The electron affinity and minimum direct gap of films with (11-20) faces

For 7 films with (11-20) faces, the electron affinity and minimum direct gap were calculated with HSE06 in VASP 6.6.1, and the results are collected in the following table. All calculations were performed on structures that had been relaxed with PBEsol beforehand.

| crystal | crystal structure | film | electron affinity (eV) | minimum direct gap (eV) |
|---|---|---|---|---|
| Pb2SeS(11-20) | P3m1 | 4.2 Å | 3.243 | 2.26 |
| CdHgS2(11-20) | – | 8 Å, S at the surface | 4.190 | 2.32 |
| In2SbAs(11-20) | R3m | 4.4 Å | 3.372 | 2.15 |
| Ge(11-20) | P6_3/mmc | 6.0 Å, H-capped | 2.742 | 3.04 |
| AlGa2As3(11-20) | P3m1 | 6.0 Å | 4.724 | 1.18 |
| CdHgTeS(11-20) | – | 8 Å, Te at the surface | 3.698 | 2.25 |
| ScInN2(11-20) | P3m1 | 7.1 Å | 2.887 | 2.51 |

As a rule, though not without exceptions, the crystals with the larger minimum direct gaps are those with the smaller electron affinities. Comparison of CdHgS2(11-20) with In2SbAs(11-20) shows a departure from this pattern. The minimum direct gap of CdHgS2(11-20) is larger (2.32 eV compared with 2.15 eV), whereas its electron affinity is larger (4.190 eV compared with 3.372 eV). The largest electron affinity in the table is found for AlGa2As3(11-20) (4.724 eV), and the smallest electron affinity for Ge(11-20) (2.742 eV).